For 7 films with (0001) faces, the surface energy, ionisation energy, electron affinity and mean nearest-neighbour distance were calculated with LDA using Quantum ESPRESSO. The results are collected in the following table.

| crystal | crystal structure | film | surface energy (J/m²) | ionisation energy (eV) | electron affinity (eV) | mean nearest-neighbour distance (Å) |
|---|---|---|---|---|---|---|
| Ge3N4(0001) | P6_3/m | 4.6 Å | 2.469 | 6.4 | 5.873 | 1.7728 |
| In2O3(0001) | R-3c | 9.6 Å | 1.407 | 6.7 | 5.232 | 2.0557 |
| Te(0001) | P3_121 | 11.9 Å | 0.389 | 5.4 | 5.115 | 3.0283 |
| Si3N4(0001) | P6_3/m | 4.3 Å | 3.274 | 6.1 | 4.765 | 1.6582 |
| CdSnO3(0001) | R-3 | 4.9 Å | 0.727 | 6.4 | 4.402 | 2.0621 |
| LiNbO3(0001) | R-3 | 9.2 Å | 0.385 | 7.0 | 3.000 | 1.9040 |
| K3P(0001) | P6_3/mmc | 19.4 Å | 0.264 | 2.3 | 2.018 | 3.2085 |

The surface energy ranges from 0.264 J/m² for K3P(0001) to 3.274 J/m² for Si3N4(0001). Ordering the crystals by surface energy shows that the mean nearest-neighbour distance mostly runs the other way. Those with a higher surface energy usually have a smaller mean nearest-neighbour distance. The trend does not hold for all pairs. The surface energy of CdSnO3(0001) is higher than that of LiNbO3(0001) (0.727 J/m² against 0.385 J/m²), but its mean nearest-neighbour distance is larger (2.0621 Å against 1.9040 Å).